Using the unnamed code and the r2SCAN method, we computed the distance to the site's neighbours, maximum atomic spin moment and substitution energy for 11 manganese-doped crystals, and the table gathers them in one place.

```
crystal   crystal structure                      defect  mean distance to neighbours (Å)  max. spin moment of an atom (μB)  substitution energy (eV)
Ni3Pt            Cu3Au type  Mn-doped, cell of 32 atoms                            2.587                               3.8                     -0.91
FeGe2                I4/mcm  Mn-doped, cell of 24 atoms                            2.551                               2.5                     -0.20
CdTe               wurtzite  Mn-doped, cell of 36 atoms                            2.750                               4.5                     -0.06
ZnTe            zinc blende  Mn-doped, cell of 32 atoms                            2.714                               4.5                     -0.01
TiAu2                I4/mmm  Mn-doped, cell of 27 atoms                            2.827                               4.4                      0.55
TiAlCu2             Heusler  Mn-doped, cell of 32 atoms                            2.577                               4.0                      0.63
WSi2                 I4/mmm  Mn-doped, cell of 27 atoms                            2.634                               3.7                      1.31
Ge                 P4_32_12  Mn-doped, cell of 48 atoms                            2.517                               3.8                      1.34
In2Pt          antifluorite  Mn-doped, cell of 24 atoms                            2.798                               3.8                      2.20
SiC             zinc blende  Mn-doped, cell of 32 atoms                            1.964                               2.8                      2.92
YSc3AlN5                 Cm  Mn-doped, cell of 30 atoms                            2.213                               3.4                      3.48
```

The distance to the site's neighbours and the maximum atomic spin moment are broadly linked, in that crystals with a larger distance to the site's neighbours mostly show a larger maximum atomic spin moment. Compare Mn-doped FeGe2 and Mn-doped YSc3AlN5: the distance to the site's neighbours is larger for Mn-doped FeGe2 (2.551 Å, against 2.213 Å), while the maximum atomic spin moment is smaller (2.5 μB, against 3.4 μB).

The defects considered here are neutral, and their energies refer to atoms exchanged with the pure elements.